This table collects calculated net spin moment per atom, formation energy and density for 8 crystals that contain gallium. The method throughout is LDA, and the program is VASP 6.6.1.

```
crystal       structure  net moment per atom (μB)  formation energy (eV/atom)  density (g/cm³)
GaFeAg2Te4          I-4                       0.4                     -0.0078              6.4
CrGa4Fe2WGe4      I-42m                       0.4                     -0.0562              8.6
NbGa4Fe2WGe4      I-42m                       0.3                     -0.0685              8.7
Ga2FeMoGe2        P-4m2                       0.3                     -0.0751              8.0
MnGa2Co         Heusler                       0.3                     -0.1666              9.2
Mn6GaPdN2         Fm-3m                       0.2                     -0.4235              8.8
Mn3GaN            Pm-3m                       0.5                     -0.5063              8.2
GdGa3O6              R3                       0.7                     -2.5946              7.4
```

Broadly, the density moves against the net spin moment per atom: a larger net spin moment per atom mostly goes with a lower density. Compare CrGa4Fe2WGe4 with Ga2FeMoGe2: the net spin moment per atom of CrGa4Fe2WGe4 is larger (0.4 μB against 0.3 μB), while its density is higher (8.6 g/cm³ against 8.0 g/cm³). This runs against the tendency. Of the crystals listed, GdGa3O6 has the largest net spin moment per atom, at 0.7 μB, and Mn6GaPdN2 has the smallest net spin moment per atom, at 0.2 μB.